Below are minimum direct gap and formation energy of 14 crystals that contain arsenic, calculated with PBE using VASP 6.6.1. The mean atomic mass is not a computed result, it follows from the formula.

| crystal | structure | mean atomic mass (u) | minimum direct gap (eV) | formation energy (eV/atom) |
|---|---|---|---|---|
| LaAs | zinc blende | 106.92 | 1.439 | -1.087 |
| CsY2AsC | P4mm | 79.53 | 0.417 | -0.374 |
| ScGaInAs3 | P3m1 | 75.71 | 0.222 | -0.444 |
| MgSnAs2 | I-42d | 73.21 | 0.387 | -0.313 |
| Al2GaIn2As5 | Cm | 72.79 | 0.368 | -0.349 |
| Al5In2Sb2As5 | R3m | 70.19 | 0.270 | -0.306 |
| Al3Ga2As5 | I-4m2 | 59.50 | 0.992 | -0.428 |
| TaAg2AsO6 | R-3 | 56.76 | 1.384 | -1.311 |
| Al2Ga2As3P | R3m | 56.14 | 0.978 | -0.429 |
| TaAsO4 | Cmcm | 53.31 | 1.811 | -2.054 |
| TaAsO4 | Cmmm | 53.31 | 1.224 | -1.963 |
| Al6As5P | P3m1 | 47.29 | 1.651 | -0.502 |
| TaNbAs2O10 | Pm | 41.69 | 1.561 | -1.754 |
| Li3ScMo2As2O14 | P-1 | 28.70 | 2.902 | -2.015 |

At -0.306 eV/atom, the formation energy of Al5In2Sb2As5 is the highest here. The formation energy of TaAsO4 (Cmcm), -2.054 eV/atom, is the lowest. Where the minimum direct gap is larger, the formation energy is mostly lower. Al6As5P breaks the pattern relative to TaAsO4 (Cmmm), with a larger minimum direct gap (1.651 eV vs 1.224 eV) but a higher formation energy (-0.502 eV/atom vs -1.963 eV/atom). The formation energy averages -1.819 eV/atom over the 5 crystals that contain oxygen and -0.470 eV/atom over the rest.